**Reading a table of band gap, maximum zone-centre phonon frequency without LO shift and lattice parameter a for crystals of space group I-42d that contain nitrogen**

Each row of the table is one of 6 crystals of space group I-42d that contain nitrogen, and the columns give the band gap, maximum zone-centre phonon frequency without LO shift and lattice parameter a. These values were obtained by calculation with PBE in the unnamed code. Calculations with PBE usually underestimate band gaps compared with measurements.

```
crystal  band gap (eV)  max. phonon at Γ, no LO shift (cm⁻¹)  a (Å)
ZrSi2N4           2.78                                 880.7   7.15
Si2GeN4           3.08                                 904.8   6.59
Si2PbN4           0.80                                 888.8   6.92
HfSi2N4           2.93                                 887.3   7.13
Hf2GeN4           1.71                                 764.1   7.39
GeSn2N4           0.34                                 743.6   7.39
```

Start by finding the ends of the range. Si2GeN4 has the largest band gap in the table, 3.08 eV, and GeSn2N4 has the smallest band gap, 0.34 eV. Sort the rows by maximum zone-centre phonon frequency without LO shift and the band gap mostly climbs along with it, so a higher maximum zone-centre phonon frequency without LO shift usually means a larger band gap. Not every pair follows this rule. Si2PbN4 has a higher maximum zone-centre phonon frequency without LO shift than ZrSi2N4 (888.8 cm⁻¹ against 880.7 cm⁻¹), yet its band gap is smaller: 0.80 eV against 2.78 eV. Si2PbN4 and HfSi2N4 have nearly the same maximum zone-centre phonon frequency without LO shift, 888.8 cm⁻¹ and 887.3 cm⁻¹, but clearly different band gap: 0.80 eV against 2.93 eV.